## Table of mean nearest-neighbour distance and density for crystals that contain cadmium

This step of the workflow collects the mean nearest-neighbour distance and density of 12 crystals that contain cadmium, each calculated with SevenNet-0 using SevenNet 0.13.0.

<table>
<tr><th>crystal</th><th>structure</th><th>mean nearest-neighbour distance (Å)</th><th>density (g/cm³)</th></tr>
<tr><td>Cs3CdBr5</td><td>I4/mcm</td><td>3.1258</td><td>3.84</td></tr>
<tr><td>Cd3HgTe4</td><td>Pm</td><td>2.8702</td><td>5.95</td></tr>
<tr><td>CdTe</td><td>wurtzite</td><td>2.8700</td><td>5.47</td></tr>
<tr><td>MgCdTe2</td><td>P3m1</td><td>2.8278</td><td>4.60</td></tr>
<tr><td>CdPbSe2</td><td>R3m</td><td>2.7517</td><td>5.77</td></tr>
<tr><td>Zn3Cd3Te4Se2</td><td>P3m1</td><td>2.6568</td><td>5.41</td></tr>
<tr><td>CdHgS2</td><td>Pmn2_1</td><td>2.5840</td><td>5.85</td></tr>
<tr><td>Zn3CdSe4</td><td>Pm</td><td>2.5073</td><td>5.15</td></tr>
<tr><td>ZnCdGe2P4</td><td>I-4</td><td>2.3888</td><td>4.25</td></tr>
<tr><td>CdO</td><td>zinc blende</td><td>2.2291</td><td>6.25</td></tr>
<tr><td>Mg2ZnCdO4</td><td>P4/mmm</td><td>2.2265</td><td>5.44</td></tr>
<tr><td>Mg3CdO4</td><td>P3m1</td><td>2.0144</td><td>3.87</td></tr>
</table>

At 6.25 g/cm³, the density of CdO is the highest in this set, while Cs3CdBr5 has the lowest density, 3.84 g/cm³. The values in the table do not show any clear tendency linking the mean nearest-neighbour distance with the density. A similar mean nearest-neighbour distance does not mean a similar density here. The mean nearest-neighbour distance is 2.8702 Å for Cd3HgTe4 and 2.8278 Å for MgCdTe2, while the density is 5.95 g/cm³ and 4.60 g/cm³.